### Computed band gaps for crystals of space group R3m

Calculations with mBEEF, carried out in VASP 6.6.1, provided the band gaps of the 6 crystals of space group R3m given in the table. The structures used here were obtained from a previous relaxation with r2SCAN+D3(BJ). Mean atomic masses were obtained from the chemical formulas rather than from the calculations.

```json
[
  {"crystal": "In2TeSe", "band gap (eV)": 0.59, "mean atomic mass (u)": 109},
  {"crystal": "InSe", "band gap (eV)": 0.91, "mean atomic mass (u)": 97},
  {"crystal": "Ga2TeSe", "band gap (eV)": 0.96, "mean atomic mass (u)": 87},
  {"crystal": "GaSe", "band gap (eV)": 1.56, "mean atomic mass (u)": 74},
  {"crystal": "Al2TeSe", "band gap (eV)": 1.59, "mean atomic mass (u)": 65},
  {"crystal": "AlSe", "band gap (eV)": 1.70, "mean atomic mass (u)": 53}
]
```

Sorting the table by mean atomic mass gives the same sequence of crystals as sorting it by band gap, but in reverse. With 1.70 eV, AlSe has the largest band gap of all crystals in the table, whereas the band gap of In2TeSe is smallest, at 0.59 eV.